For 7 crystals that contain arsenic, the shear modulus and Poisson's ratio were calculated with PBE, using the unnamed code, and are summarised in the table. Unlike the other values, the mean atomic mass was not calculated but taken from the formula.

| crystal | structure | shear modulus (GPa) | Poisson's ratio | mean atomic mass (u) |
|---|---|---|---|---|
| Al3In3Bi3AsP2 | Cm | 23.59 | 0.2772 | 99.1 |
| In3AsP2 | P3m1 | 28.16 | 0.2788 | 80.2 |
| GaInAs2 | P-4m2 | 30.93 | 0.2583 | 83.6 |
| AlGaSbAs | Pm | 32.46 | 0.2473 | 73.3 |
| Ga2In2AsP3 | Cmm2 | 36.98 | 0.2564 | 67.1 |
| Ga4In2As3P3 | Cm | 37.97 | 0.2485 | 68.9 |
| AlGa4As5 | I-4m2 | 40.58 | 0.2317 | 68.0 |

- On the whole, the Poisson's ratio is lower where the shear modulus is higher, although the tendency is not strict.
- The tendency does not hold for In3AsP2 compared with Al3In3Bi3AsP2. With shear modulus values of 28.16 GPa and 23.59 GPa, their Poisson's ratios are 0.2788 and 0.2772, so the Poisson's ratio of In3AsP2 is higher.
- Values of the Poisson's ratio range from 0.2317 for AlGa4As5 to 0.2788 for In3AsP2.